The following table presents the distance to the site's neighbours and maximum gap near the Fermi level of 6 point defects in crystals that contain oxygen, as calculated with SCAN+rVV10 using VASP 6.6.1.

```
crystal,crystal structure,defect,mean distance to neighbours (Å),max. gap near the Fermi level (eV)
WO3,P6/mmm,11.1% Ag,1.9538,0.3
Pb3O4,Pbam,"Sn-doped, cell of 28 atoms",2.1067,1.1
MgMoO4,P2/c,"Ag-doped, cell of 24 atoms",2.1962,1.2
SrBi2O4,C2/m,"Cd-doped, cell of 28 atoms",2.2083,1.5
SnO2,P4_2/mnm,"Si-doped, cell of 24 atoms",2.2130,1.3
AlAgO2,P6_3/mmc,6.25% S,2.2435,1.9
```

The values of the maximum gap near the Fermi level span the interval between 0.3 eV, found for WO3 with 11.1% Ag, and 1.9 eV, found for AlAgO2 with 6.25% S. Crystals with a larger distance to the site's neighbours generally have a larger maximum gap near the Fermi level as well, although the relation is not strict. Si-doped SnO2 and Cd-doped SrBi2O4 do not follow the tendency. The distance to the site's neighbours is 2.2130 Å for Si-doped SnO2 and 2.2083 Å for Cd-doped SrBi2O4, so larger for Si-doped SnO2, while the maximum gap near the Fermi level of Si-doped SnO2 (1.3 eV) is smaller than that of Cd-doped SrBi2O4 (1.5 eV).